Using SIESTA and PBE, we calculated the work function, mean nearest-neighbour distance and maximum atomic spin moment of 9 films that contain vanadium, and the table that follows lists them for each crystal.

```
crystal,crystal structure,film,work function (eV),mean nearest-neighbour distance (Å),max. spin moment of an atom (μB)
VO2(001),P4_2/mnm,4.3 Å,4.77,1.8137,0.8
V2SO3(100),–,"9 Å, S at the surface",5.88,1.9221,1.4
V2SeO3(100),–,"9 Å, Se at the surface",5.35,1.9506,1.5
VNi4Si2Ge(100),–,"9 Å, V at the surface",3.89,2.3444,1.9
V2PSe(11-20),–,"7 Å, P at the surface",4.67,2.4026,1.9
Ti2V3Fe5(110),–,"10 Å, Ti at the surface",3.82,2.4138,0.9
V2SeS(11-20),–,"7 Å, S at the surface",4.24,2.4270,2.3
VSe(11-20),–,"7 Å, Se at the surface",4.16,2.5305,2.6
VPt3(100),I4/mmm,5.8 Å,4.70,2.7024,2.0
```

The maximum atomic spin moment ranges from 0.8 μB for VO2(001) up to 2.6 μB for VSe(11-20). On the whole, the mean nearest-neighbour distance rises along with the maximum atomic spin moment: where the maximum atomic spin moment is larger, the mean nearest-neighbour distance is usually larger too. Not every pair follows the trend. Compare V2SeO3(100) and Ti2V3Fe5(110): the maximum atomic spin moment is 1.5 μB for V2SeO3(100) and 0.9 μB for Ti2V3Fe5(110), while the mean nearest-neighbour distance is 1.9506 Å and 2.4138 Å, so here the mean nearest-neighbour distance is smaller for the crystal whose maximum atomic spin moment is larger. A mean maximum atomic spin moment of 1.2 μB is found for the 3 crystals that contain oxygen, against 1.9 μB for all the others.